## Calculated formation energy and density of crystals of two elements

The following table collects formation energy and density for 9 crystals of two elements. These are calculated values, obtained with LDA using Quantum ESPRESSO. The mean atomic mass in the table is not a result of the calculations. It follows directly from the formula.

| crystal | structure | formation energy (eV/atom) | mean atomic mass (u) | density (g/cm³) |
|---|---|---|---|---|
| SiC | wurtzite | −0.28 | 20 | 3.282 |
| Ti2N | P-31m | −1.60 | 37 | 5.226 |
| TiSi | zinc blende | 0.70 | 38 | 2.780 |
| Al7Pd3 | Im-3m | −0.60 | 51 | 5.240 |
| Ga4C | P-43m | 0.52 | 58 | 6.412 |
| CdS | WC type | −0.39 | 72 | 6.130 |
| Ge7Sn | P3m1 | 0.04 | 78 | 5.532 |
| HfSi | Cmcm | −0.90 | 103 | 10.526 |
| YSn3 | Cu3Au type | −0.52 | 111 | 7.594 |

Among the crystals in the table, HfSi has the highest density (10.526 g/cm³), and TiSi has the lowest density (2.780 g/cm³). There is a tendency in the table for the density to be higher where the mean atomic mass is higher. We should not read too much into this tendency. For Ge7Sn the mean atomic mass is 78 u and for Ga4C it is 58 u, so Ge7Sn has the higher mean atomic mass. Its density, however, is lower, at 5.532 g/cm³ against 6.412 g/cm³. Ge7Sn is less dense than Ga4C even though its atoms are heavier. The explanation lies in the volume per atom, which is 23.53 Å³ for Ge7Sn and 15.07 Å³ for Ga4C. Density is the mean atomic mass divided by this volume, so the extra room more than offsets the extra mass.